Values of density of states near the Fermi level and Fermi velocity for 12 crystals that contain titanium follow. They were calculated with PBEsol in Quantum ESPRESSO. All calculations used structures relaxed earlier with PBE.

```
crystal    structure  DOS within 0.2 eV of the Fermi level (states/eV per atom)  mean Fermi velocity (×10⁵ m/s)
Ti3Mn           Cmmm                                                        1.5                           2.245
TiCu         WC type                                                        1.2                           2.737
TiCrH           Amm2                                                        0.8                           3.263
TiW2            Fmmm                                                        1.0                           4.473
TiWN            P3m1                                                        0.4                           5.246
TiTa         WC type                                                        1.5                           3.051
TiC        rock salt                                                        0.2                           5.623
TiNbRu2       P4/mmm                                                        0.8                           3.388
TiCoCu2         Pmmm                                                        0.7                           3.042
ZrTiC2          R-3m                                                        0.2                           5.447
TiTaSiC          R3m                                                        0.6                           4.083
TiS      zinc blende                                                        1.4                           2.529
```

In most cases a crystal with a higher density of states near the Fermi level has a lower Fermi velocity. Compared with TiCoCu2, TiW2 has the higher density of states near the Fermi level (1.0 states/eV per atom against 0.7 states/eV per atom), yet its Fermi velocity of 4.473 ×10⁵ m/s is higher than the 3.042 ×10⁵ m/s of TiCoCu2. For the 3 crystals that contain carbon, the density of states near the Fermi level averages 0.3 states/eV per atom. The remaining crystals average 1.0 states/eV per atom.